Listed here are 8 crystals of space group P2_1/m with their formation energy, volume per atom and density, as calculated with PBEsol in VASP 6.6.1. Of the quantities listed, only the mean atomic mass is not a calculated value, because it is given by the formula.

```
crystal,formation energy (eV/atom),volume per atom (Å³),mean atomic mass (u),density (g/cm³)
HfTi3Si4,-0.852,15.093,54.30,5.974
Al6Se7,-0.646,20.647,54.98,4.421
NbWSi4,-0.513,13.887,64.85,7.754
Pd4Si3Ge,-0.595,14.865,72.82,8.134
Ga6Se7,-0.427,21.165,74.70,5.861
In6Se7,-0.475,25.328,95.52,6.262
HfTa2C3,-0.827,11.323,96.07,14.089
Cu2Pt,-0.113,12.758,107.39,13.977
```

The volume per atom ranges from 11.323 Å³ for HfTa2C3 to 25.328 Å³ for In6Se7. Where one crystal has a larger volume per atom than another, its density is usually lower. In6Se7 has a larger volume per atom than Al6Se7 (25.328 Å³ against 20.647 Å³), yet its density is higher: 6.262 g/cm³ against 4.421 g/cm³. The greater density of In6Se7 comes from its heavier atoms. Their mean mass is 95.52 u, compared with 54.98 u for Al6Se7, and this outweighs the larger volume per atom. In the series Al6Se7 20.647 Å³, Ga6Se7 21.165 Å³, In6Se7 25.328 Å³ a single element is replaced by the next one down its group each time, and each replacement raises the volume per atom. Among the crystals that contain selenium, 3 in all, the volume per atom averages 22.380 Å³. The remaining crystals average 13.585 Å³.